**Crystals that contain nickel: calculated maximum atomic spin moment, shear modulus, degree of spin polarisation near the Fermi level and volume per atom**

We report the maximum atomic spin moment, shear modulus, degree of spin polarisation near the Fermi level and volume per atom of 9 crystals that contain nickel, calculated at the r2SCAN level with VASP.

\begin{tabular}{lrrrr}
\hline
crystal & max. spin moment of an atom (μB) & shear modulus (GPa) & degree of spin polarisation (\%) & volume per atom (Å³) \\
\hline
MnNi2Sb (Heusler) & 3.898 & 30.35 & 14.45 & 13.709 \\
FeNi2Sb (Heusler) & 3.093 & 39.87 & 42.65 & 13.333 \\
VNiSi (half-Heusler) & 0.954 & 64.07 & 96.13 & 13.471 \\
Ni3Au (Cu3Au type) & 0.670 & 71.35 & 78.60 & 12.295 \\
ScNi3 (Cu3Au type) & 0.297 & 78.41 & 73.94 & 12.447 \\
Co3Ni (Cu3Au type) & 1.933 & 90.78 & 67.22 & 10.701 \\
CoNi (P4/mmm) & 1.937 & 91.91 & 63.63 & 10.621 \\
Ni7Cu (Fm-3m) & 0.718 & 96.62 & 75.34 & 10.616 \\
NiPt (P4/mmm) & 0.923 & 101.30 & 61.23 & 12.979 \\
\hline
\end{tabular}

The shear modulus ranges from 30.35 GPa for MnNi2Sb to 101.30 GPa for NiPt. Crystals with a larger volume per atom tend to have a lower shear modulus. NiPt and Co3Ni go against this trend: NiPt has the larger volume per atom of the two (12.979 Å³ against 10.701 Å³), yet its shear modulus is higher (101.30 GPa against 90.78 GPa).